### Calculated density of states near the Fermi level and mean nearest-neighbour distance for crystals of the Cu3Au type

Listed here are 10 crystals of the Cu3Au type together with their density of states near the Fermi level and mean nearest-neighbour distance. The values come from r2SCAN calculations run in VASP 6.6.1.

```
crystal,DOS within 0.2 eV of the Fermi level (states/eV per atom),mean nearest-neighbour distance (Å)
NaPb3,0.48,3.454
TiPd3,0.50,2.755
PtMo3,0.76,2.794
Ti3Ga,0.95,2.834
Ti3Al,0.97,2.858
K3Sr,1.00,4.637
Ti3In,1.02,2.939
Zr3Cu,1.22,3.042
Hf3Cu,1.33,3.003
Ti3Cu,1.60,2.802
```

There is no clear connection between the density of states near the Fermi level and the mean nearest-neighbour distance of these crystals. Replacing one element by the next in its group moves the mean nearest-neighbour distance up at some steps and down at others (Ti3Cu 2.802 Å, Zr3Cu 3.042 Å, Hf3Cu 3.003 Å).